For 8 films with (11-20) faces, the band gap and surface energy were calculated with PBE using VASP, and the results are collected below.

```
crystal          crystal structure   film  band gap (eV)  surface energy (J/m²)
TlBi2(11-20)                P6/mmm  5.8 Å           0.00                  0.154
NbVN2(11-20)                  P3m1  6.2 Å           0.00                  1.352
HfTaC2(11-20)                 R-3m  6.4 Å           0.00                  3.418
InBPN(11-20)                   R3m  6.8 Å           0.55                  0.815
GeTe(11-20)                    R3m  8.4 Å           0.69                  0.203
AlInBiSb(11-20)                R3m  4.6 Å           1.00                  0.303
NaS(11-20)                P6_3/mmc  4.5 Å           1.79                  0.330
LiTaO3(11-20)                  R-3  5.3 Å           3.96                  0.538
```

Looking at the surface energy, TlBi2(11-20) is at the low end of the table with 0.154 J/m² and HfTaC2(11-20) at the high end with 3.418 J/m². The band gap and the surface energy vary largely independently of each other across the table.